## Record of density of states near the Fermi level and distance to the site's neighbours for point defects in crystals that contain tin

This entry records the density of states near the Fermi level and distance to the site's neighbours of 11 point defects in crystals that contain tin. The values came from PBEsol calculations run in the unnamed code.

| crystal | crystal structure | defect | DOS within 0.4 eV of the Fermi level (states/eV per atom) | mean distance to neighbours (Å) |
|---|---|---|---|---|
| Cu5Au3Sn8 | P2/m | 6.25% Ga | 0.3 | 2.67 |
| Ag5HgSn2 | Pm | 5% Pb | 0.3 | 3.18 |
| Cu5Sn2Te7 | C2 | 10% In | 0.2 | 2.82 |
| SiSnTe | – | 12.5% Ge, sheet | 0.4 | 2.70 |
| Ni4CuAuSn2 | R-3m | 6.25% Fe | 0.6 | 2.75 |
| Si3Sn2 | R-3m | Al-doped, cell of 30 atoms | 0.1 | 2.55 |
| CuSn | NiAs type | Fe-doped, cell of 32 atoms | 0.4 | 2.58 |
| Si2GeSn | P3m1 | Bi-doped, cell of 36 atoms | 0.2 | 2.77 |
| In3Cu2Au2Sn | P3m1 | 25% Ni | 0.4 | 2.59 |
| Ti2SnC | P6_3/mmc | Ge-doped, +1.6% biaxial strain in the (0001) plane, cell of 32 atoms | 0.5 | 3.03 |
| AuPdSn8 | C222 | In-doped, cell of 30 atoms | 0.4 | 2.94 |

At the top of the range for distance to the site's neighbours stood Ag5HgSn2 with 5% Pb with 3.18 Å, and at the bottom stood Al-doped Si3Sn2 with 2.55 Å. No clear relation between the density of states near the Fermi level and the distance to the site's neighbours was seen in this table. Averaged over the 5 crystals that contain copper, the distance to the site's neighbours was 2.68 Å, against 2.86 Å for the rest.